**Calculated ionisation energy and electron affinity for films with (001) faces**

Each row below is one of 13 films with (001) faces, with its ionisation energy and electron affinity as calculated by Quantum ESPRESSO 7.5 using PBEsol.

| crystal | crystal structure | film | ionisation energy (eV) | electron affinity (eV) |
|---|---|---|---|---|
| PtP2(001) | Pa-3 | 5.7 Å | 5.4 | 4.934 |
| MnO2(001) | Pnma | 9.2 Å | 6.5 | 6.188 |
| Mg2ZnO3(001) | Immm | 17.9 Å | 4.4 | 2.853 |
| BeO(001) | P4_2/mnm | 13.4 Å | 7.0 | 1.521 |
| Si(001) | diamond | 4.1 Å, H-capped | 5.6 | 3.513 |
| MgNb2O5(001) | Cmcm | 9.8 Å | 4.7 | 4.215 |
| TeO2(001) | P4_32_12 | 5.6 Å | 6.0 | 4.798 |
| SrCO3(001) | Pnma | 4.2 Å | 5.0 | 1.208 |
| ZrTiO4(001) | P2_1 | 15.3 Å | 3.9 | 1.472 |
| CaMgO4(001) | P2_1/c | 5.2 Å | 4.7 | 1.544 |
| ScInN2(001) | I4_1/amd | 4.5 Å | 3.9 | 3.831 |
| NaBr(001) | rock salt | 14.8 Å | 6.4 | 2.189 |
| CdSe2O5(001) | C2/c | 13.1 Å | 6.6 | 3.509 |

For BeO(001) and CaMgO4(001) the electron affinity is almost the same (1.521 eV versus 1.544 eV), yet the ionisation energy of BeO(001) is 7.0 eV and that of CaMgO4(001) is 4.7 eV. In this table, electron affinity and ionisation energy do not appear to be related in any clear way. The mean ionisation energy is 4.6 eV for the 3 crystals that contain magnesium and 5.6 eV for all the others.